Here you will find calculated values of the density of states near the Fermi level and net spin moment per atom for 16 crystals of four elements. The calculations were done with PBEsol in GPAW 26.7.0.

| crystal | DOS within 0.2 eV of the Fermi level (states/eV per atom) | net moment per atom (μB) |
|---|---|---|
| MnFe2BiO6 (R3) | 0.546 | 1.200 |
| MnGaNiPt (F-43m) | 0.618 | 1.020 |
| Co4CuPdPt2 (P2/m) | 1.091 | 0.997 |
| FeNi2Pd2Pt (C2) | 0.989 | 0.879 |
| AlCoNO (Pmc2_1) | 0.724 | 0.735 |
| FeCu2SnSe4 (I-42m) | 0.446 | 0.455 |
| MnAl2ReSn2 (P-4m2) | 0.354 | 0.443 |
| Sr2NbFeO6 (P4/mmm) | 0.275 | 0.324 |
| Ba2CoMoO6 (P4/mmm) | 0.374 | 0.288 |
| Co3Pd2PtSi3 (Amm2) | 0.882 | 0.178 |
| CrMoSi2S2 (P2/m) | 0.663 | 0.159 |
| BaY2NiO5 (Immm) | 0.239 | 0.128 |
| VCrSiC (R3m) | 1.079 | 0.089 |
| CeIn3Cd2Rh (P-4m2) | 1.276 | 0.087 |
| TiRuCN (P4/mmm) | 0.852 | 0.050 |
| Li2TiNiS4 (P2/m) | 0.499 | 0.049 |

Knowing the density of states near the Fermi level of a crystal in this set does not tell you much about its net spin moment per atom. The largest net spin moment per atom in the table belongs to MnFe2BiO6, at 1.200 μB. The smallest belongs to Li2TiNiS4, at 0.049 μB.